Listed below are 8 crystals with the fluorite structure with their Debye temperature, heat capacity at 300 K and lattice parameter a. All values were computed with PET-OMAD-S using UPET.

```json
[
  {"crystal": "PtSn2", "elastic Debye temperature (K)": 138.8, "isobaric heat capacity at 300 K (J/(K·mol of atoms))": 25, "a (Å)": 6.45},
  {"crystal": "IrSn2", "elastic Debye temperature (K)": 213.4, "isobaric heat capacity at 300 K (J/(K·mol of atoms))": 25, "a (Å)": 6.34},
  {"crystal": "BaH2", "elastic Debye temperature (K)": 273.4, "isobaric heat capacity at 300 K (J/(K·mol of atoms))": 16, "a (Å)": 6.24},
  {"crystal": "PdGe2", "elastic Debye temperature (K)": 122.5, "isobaric heat capacity at 300 K (J/(K·mol of atoms))": 25, "a (Å)": 5.98},
  {"crystal": "SrF2", "elastic Debye temperature (K)": 376.4, "isobaric heat capacity at 300 K (J/(K·mol of atoms))": 23, "a (Å)": 5.76},
  {"crystal": "NiSi2", "elastic Debye temperature (K)": 453.3, "isobaric heat capacity at 300 K (J/(K·mol of atoms))": 22, "a (Å)": 5.39},
  {"crystal": "CoSi2", "elastic Debye temperature (K)": 582.3, "isobaric heat capacity at 300 K (J/(K·mol of atoms))": 21, "a (Å)": 5.31},
  {"crystal": "LuH2", "elastic Debye temperature (K)": 482.8, "isobaric heat capacity at 300 K (J/(K·mol of atoms))": 10, "a (Å)": 4.97}
]
```

Crystals with a larger lattice parameter a tend to have a lower Debye temperature. A deviation: IrSn2 has lattice parameter a 6.34 Å and Debye temperature 213.4 K, while PdGe2 has lattice parameter a 5.98 Å and Debye temperature 122.5 K. Although the lattice parameter a of IrSn2 is larger, its Debye temperature is higher. The Debye temperature is highest for CoSi2 and lowest for PdGe2, at 582.3 K and 122.5 K respectively.